### Results for films that contain fluorine: minimum direct gap and ionisation energy

The table lists the minimum direct gap and ionisation energy of 17 films that contain fluorine, calculated with PBE0@PBE in GPAW 26.7.0. Before these calculations, the structures had been relaxed with PBE.

\begin{tabular}{lrrrr}
\hline
crystal & crystal structure & film & minimum direct gap (eV) & ionisation energy (eV) \\
\hline
Sr2NF(11-20) & R-3m & 7.6 Å & 2.137 & 3.472 \\
YTeF(100) & P4/nmm & 12.2 Å & 2.383 & 5.298 \\
CsLaNF(11-20) & R3m & 3.9 Å & 2.512 & 3.260 \\
Ca2BrF3(010) & – & 8 Å, Br at the surface & 4.665 & 7.195 \\
SnF2(001) & P4\_12\_12 & 6.4 Å & 5.001 & 6.743 \\
CdF2(111) & fluorite & 15.9 Å & 6.111 & 10.388 \\
SrCa2Br2F4(110) & – & 10 Å, Br at the surface & 6.213 & 8.825 \\
CaCdF4(100) & Pmmn & 7.8 Å & 6.684 & 9.199 \\
NaBiF4(11-20) & R-3m & 4.1 Å & 6.717 & 8.480 \\
Ca2PbF6(10-10) & P-3m1 & 13.9 Å & 7.032 & 8.221 \\
Sr2ClF3(11-20) & R3m & 4.2 Å & 7.252 & 8.317 \\
MgZnF4(100) & Cmmm & 10.1 Å & 7.391 & 11.083 \\
NaHClF(11-20) & R3m & 4.1 Å & 7.440 & 8.953 \\
Rb2SnF6(10-10) & P-3m1 & 21.4 Å & 8.235 & 9.700 \\
Cs2GeF6(110) & Fm-3m & 9.7 Å & 8.863 & 10.313 \\
SrMgF4(010) & Cmc2\_1 & 7.4 Å & 9.208 & 10.291 \\
YF3(010) & Pnma & 10.4 Å & 10.243 & 11.369 \\
\hline
\end{tabular}

Crystals with a larger minimum direct gap tend to have a higher ionisation energy as well, though not without exception. Compare Sr2ClF3(11-20) with CdF2(111): the minimum direct gap is larger for Sr2ClF3(11-20) (7.252 eV) than for CdF2(111) (6.111 eV), while the ionisation energy of Sr2ClF3(11-20) (8.317 eV) is lower than that of CdF2(111) (10.388 eV). This is an exception to the tendency. The highest ionisation energy belongs to YF3(010), at 11.369 eV. The lowest ionisation energy belongs to CsLaNF(11-20), at 3.260 eV.